### Effective hole mass and effective electron mass across crystals that contain arsenic

We calculated effective hole mass and effective electron mass for 16 crystals that contain arsenic with mBJ, using VASP. The table gives the results. The calculations use structures relaxed with PBEsol.

```
crystal,structure,hole mass (mₑ),electron mass (mₑ)
Ca12AsP3N4,Pm,0.58,0.578
Ga3AlAs4,R3m,0.21,0.108
Al5SbAsP3,Pm,0.41,0.332
Al5GaSbAs5,Pm,0.32,0.184
Al3InAs2P2,Pmm2,0.35,0.335
NbAsO4,Cmmm,1.02,0.318
GaAl3As4,P-43m,0.28,0.187
AlIn2AsP2,I-4m2,0.27,0.145
Ge2As2O,Cmc2_1,0.51,0.329
GaAs,zinc blende,0.18,0.083
Al5GaSb3As3,Pm,0.24,0.175
SiGe3As4O2,P1,0.55,0.329
Al3InSb2As2,Pm,0.26,0.260
Ga4SbAs2P,P-42m,0.18,0.119
In4SbAs2P,P-42m,0.11,0.047
Al5As3P2,R3m,0.37,0.363
```

The effective electron mass is largest for Ca12AsP3N4, at 0.578 mₑ, and smallest for In4SbAs2P, at 0.047 mₑ. A larger effective hole mass generally goes with a larger effective electron mass in this set. An exception: the effective hole mass of NbAsO4 is larger than that of Al5As3P2 (1.02 mₑ against 0.37 mₑ), whereas its effective electron mass is smaller (0.318 mₑ against 0.363 mₑ). Separating the 6 crystals that contain gallium gives a mean effective electron mass of 0.143 mₑ for them and 0.304 mₑ for the rest.